We calculated the minimum direct gap and ionisation energy of 9 films with (11-20) faces with PBE as implemented in GPAW 26.7.0, and the table that follows reports the values obtained. The crystal structures were taken from an earlier relaxation with r2SCAN.

\begin{tabular}{lrrrr}
\hline
crystal & crystal structure & film & minimum direct gap (eV) & ionisation energy (eV) \\
\hline
Mg2PCl(11-20) & P-6m2 & 11.2 Å & 1.65 & 4.900 \\
NaYS2(11-20) & R-3m & 3.9 Å & 3.12 & 5.600 \\
Ba2PCl(11-20) & R-3m & 4.6 Å & 1.31 & 2.989 \\
CsSbF6(11-20) & R-3 & 3.8 Å & 5.77 & 9.260 \\
PbSbAsO6(11-20) & P312 & 7.8 Å & 2.56 & 6.838 \\
HgCdTe2(11-20) & R3m & 4.7 Å & 1.79 & 5.092 \\
Pb2SeS(11-20) & R-3m & 4.3 Å & 1.77 & 4.566 \\
Na2PdC2(11-20) & P-3m1 & 8.9 Å & 0.71 & 3.726 \\
Si3Ge(11-20) & R3m & 3.9 Å, H-capped & 2.13 & 5.032 \\
\hline
\end{tabular}

The minimum direct gap spans a range from 0.71 eV for Na2PdC2(11-20) up to 5.77 eV for CsSbF6(11-20). The minimum direct gap and the ionisation energy broadly rise together: crystals whose minimum direct gap is larger usually also have a higher ionisation energy. An exception to the trend appears when NaYS2(11-20) is compared with PbSbAsO6(11-20). The minimum direct gap of NaYS2(11-20), 3.12 eV, is larger than that of PbSbAsO6(11-20), 2.56 eV, and still its ionisation energy is lower, 5.600 eV against 6.838 eV.